Results for point defects in crystals that contain tin: maximum shift of a host atom and defect formation energy

The maximum shift of a host atom and defect formation energy shown here for 11 point defects in crystals that contain tin come from MACE-MPA-0 calculations run in MACE 0.3.16.

```
crystal      crystal structure                                                defect  max. shift of a host atom (Å)  defect formation energy (eV)
ZrHf2SnO8                I-42m                   Zr-on-Hf antisite, cell of 24 atoms                            0.0                         0.535
Zr2SnC                P6_3/mmc                           C vacancy, cell of 31 atoms                            0.0                         3.026
NaSnP                   P6_3mc                   Sn-on-Na antisite, cell of 24 atoms                            0.1                         1.180
Cd2SnS3                  P-3m1                   Cd-on-Sn antisite, cell of 24 atoms                            0.1                        -0.191
Si5SnN8                   R-3m            N vacancy (next to 4 Si), cell of 27 atoms                            0.1                         4.670
GeSnTeSe                   R3m                   Te-on-Sn antisite, cell of 28 atoms                            0.2                         1.239
MgCdSn2O6                   R3                     Mg interstitial, cell of 41 atoms                            0.4                        -0.736
Si5Ge6Sn                    Pm            Si vacancy (site 5 of 5), cell of 23 atoms                            0.4                         1.812
Sn4Pb2Se3S3                 Pm      S-on-Sn antisite (site 4 of 4), cell of 24 atoms                            0.5                         1.725
Si2GeSn                    R3m                          Sn vacancy, cell of 51 atoms                            0.6                         1.130
Si5Sn3                    Amm2  Sn vacancy (next to 3 Si and 1 Sn), cell of 31 atoms                            2.1                         1.638
```

There is no clear connection between the defect formation energy and the maximum shift of a host atom for these crystals. The mean maximum shift of a host atom is 0.8 Å across the 4 crystals that contain silicon, compared with 0.2 Å across the others.

These are neutral defects, with energies given for exchange of atoms with the pure elements.